**Density and mean nearest-neighbour distance of crystals that contain scandium**

I ran PBEsol+U calculations in VASP 6.6.1 for 15 crystals that contain scandium and collected their density and mean nearest-neighbour distance in the table below. The column with the mean atomic mass comes from the formula alone.

| crystal | structure | density (g/cm³) | mean nearest-neighbour distance (Å) | mean atomic mass (u) |
|---|---|---|---|---|
| ScNiBi | half-Heusler | 9.06 | 2.650 | 104.2 |
| ScAlBi2O6 | P4/mmm | 8.30 | 2.054 | 58.6 |
| ScVPb2O6 | P4/mmm | 8.10 | 2.080 | 60.6 |
| ScNiSb | half-Heusler | 6.96 | 2.595 | 75.1 |
| LuScAl2O6 | P4/mmm | 6.45 | 1.963 | 37.0 |
| ScVSn2O6 | P4/mmm | 5.81 | 2.072 | 42.9 |
| CuScO2 | P4/mmm | 5.76 | 2.013 | 35.1 |
| ScZnInO4 | R3m | 5.53 | 2.026 | 41.3 |
| ScZnGaO4 | R3m | 5.22 | 1.953 | 34.9 |
| ScNiP | half-Heusler | 5.18 | 2.411 | 44.9 |
| Sr2ScVO6 | P4/mmm | 4.93 | 2.078 | 36.7 |
| CuScO2 | R-3m | 4.65 | 1.881 | 35.1 |
| ScZnAlO4 | R3m | 4.50 | 1.917 | 28.8 |
| ScAl | CsCl type | 3.19 | 2.898 | 36.0 |
| MgSc | CsCl type | 2.54 | 3.086 | 34.6 |

Of all entries, ScNiBi shows the highest density (9.06 g/cm³), while MgSc shows the lowest density (2.54 g/cm³). The data show a positive link between mean atomic mass and density, although some crystals may not follow it.

One exception is ScNiP: its mean atomic mass is higher than that of LuScAl2O6 (44.9 u against 37.0 u), yet its density is lower (5.18 g/cm³ against 6.45 g/cm³). The atoms of ScNiP are heavier than those of LuScAl2O6, yet ScNiP is less dense. Each atom takes up more room (14.4 Å³ against 9.5 Å³), and that explains it. Crystals that contain nickel (3 of them) average 7.07 g/cm³ in density, while the remaining ones average 5.42 g/cm³.